Maximum atomic spin moment and gap between filled and empty levels of point defects in crystals that contain selenium, calculated values

Using VASP at the LDA level, I obtained the maximum atomic spin moment and gap between filled and empty levels of 6 point defects in crystals that contain selenium, as listed below. I took the crystal structures from earlier relaxations with PBE.

```json
[
  {"crystal": "HfSeS", "crystal structure": "–", "defect": "Se vacancy, sheet, cell of 35 atoms", "max. spin moment of an atom (μB)": 0.0, "gap between filled and empty levels (eV)": 0.00},
  {"crystal": "ZrSeS", "crystal structure": "–", "defect": "Se vacancy (site 2 of 3), sheet, cell of 23 atoms", "max. spin moment of an atom (μB)": 0.0, "gap between filled and empty levels (eV)": 0.00},
  {"crystal": "SnSe2", "crystal structure": "I-42d", "defect": "As-doped, cell of 30 atoms", "max. spin moment of an atom (μB)": 0.3, "gap between filled and empty levels (eV)": 0.26},
  {"crystal": "Mo3Se2S4", "crystal structure": "–", "defect": "I-doped, sheet, cell of 27 atoms", "max. spin moment of an atom (μB)": 0.4, "gap between filled and empty levels (eV)": 0.07},
  {"crystal": "Al2TeSe", "crystal structure": "–", "defect": "Bi-doped, sheet, cell of 48 atoms", "max. spin moment of an atom (μB)": 0.3, "gap between filled and empty levels (eV)": 0.18},
  {"crystal": "Ga2HgSe4", "crystal structure": "I-4", "defect": "25% Ti", "max. spin moment of an atom (μB)": 0.6, "gap between filled and empty levels (eV)": 0.00}
]
```

Of the crystals in the table, 3 contain sulfur. Their mean gap between filled and empty levels is 0.02 eV, against 0.15 eV for the remaining ones. Sorting the crystals by gap between filled and empty levels does not bring their maximum atomic spin moment into any recognisable order.